The following table collects gap between filled and empty levels and defect formation energy for 13 tellurium vacancies. These are calculated values, obtained with PBEsol using Quantum ESPRESSO 7.5.

| crystal | crystal structure | defect | gap between filled and empty levels (eV) | defect formation energy (eV) |
|---|---|---|---|---|
| Mn2TeSe | R-3m | Te vacancy, cell of 27 atoms | 0.0 | 2.35 |
| InSbTe3 | – | Te vacancy (next to 3 In and 3 Sb), sheet, cell of 19 atoms | 0.0 | 1.48 |
| ZnHg4Te5 | R3m | Te vacancy (site 3 of 5), cell of 29 atoms | 0.0 | 1.43 |
| Hg3Te2Se | P3m1 | Te vacancy (site 1 of 2), cell of 23 atoms | 0.0 | 1.66 |
| CdSn3Pb2Te6 | P4/mmm | Te vacancy (next to 4 Cd and 2 Sn), cell of 23 atoms | 0.0 | 2.05 |
| BiSbTe3 | – | Te vacancy (next to 1 Bi and 2 Sb), sheet, cell of 19 atoms | 0.3 | 1.35 |
| Sc2Te2Se | – | Te vacancy (6-fold site), sheet, cell of 34 atoms | 0.4 | 3.27 |
| Cd5Te4Se | R3m | Te vacancy (site 3 of 4), cell of 29 atoms | 0.5 | 2.49 |
| ZnCd2Te2Se | P3m1 | Te vacancy (next to 1 Cd and 3 Zn), cell of 23 atoms | 0.8 | 2.81 |
| Cd2TeSe | P-4m2 | Te vacancy, +2% biaxial strain in the (001) plane, cell of 31 atoms | 1.0 | 2.36 |
| Zn6Te5Se | P31m | Te vacancy (site 1 of 2), cell of 35 atoms | 1.0 | 3.10 |
| Mg2CdHgTe4 | Cm | Te vacancy (next to 2 Cd and 2 Mg), cell of 31 atoms | 1.2 | 2.74 |
| ZnBe2Cd3Te6 | P1 | Te vacancy (site 4 of 6), cell of 35 atoms | 1.5 | 2.88 |

On average, the gap between filled and empty levels is 0.8 eV for the 6 crystals that contain cadmium and 0.2 eV for the rest. If we compare the gap between filled and empty levels with the defect formation energy, we see a general tendency for a larger gap between filled and empty levels to come with a higher defect formation energy. The Te vacancy in Mg2CdHgTe4 and the Te vacancy in Sc2Te2Se are one example that goes against this tendency. The Te vacancy in Mg2CdHgTe4 has the larger gap between filled and empty levels (1.2 eV against 0.4 eV), but its defect formation energy is lower: 2.74 eV against 3.27 eV. All defects here carry no charge. Their energies are given for atoms exchanged with the pure elements.